**Maximum atomic spin moments for crystals of space group P3m1**

We calculated the maximum atomic spin moments for 8 crystals of space group P3m1 with r2SCAN in VASP, and the results are listed below. Before these calculations, the crystal structures had been relaxed with a different method, PBE. The mean atomic mass only depends on which atoms are in the formula, so it is not part of the calculated results. One caution: these calculations can't show whether every crystal here can be made. Some are only known on paper.

```
crystal     mean atomic mass (u)  max. spin moment of an atom (μB)
VGe2Pb                     100.9                               2.5
TaFe8W3                     98.3                               2.6
MnCo9PdPt                   73.9                               3.5
MnCo9PtRu                   73.5                               3.6
Zr2NbMn8Al                  61.8                               2.3
GdYO3                       58.8                               6.8
FeW3B8                      57.8                               1.9
VMnAlC                      36.2                               2.6
```

If you compare the mean atomic mass with the maximum atomic spin moment, no clear pattern shows up in this table. Of all the crystals in the table, GdYO3 has the largest maximum atomic spin moment, 6.8 μB, and FeW3B8 has the smallest, 1.9 μB.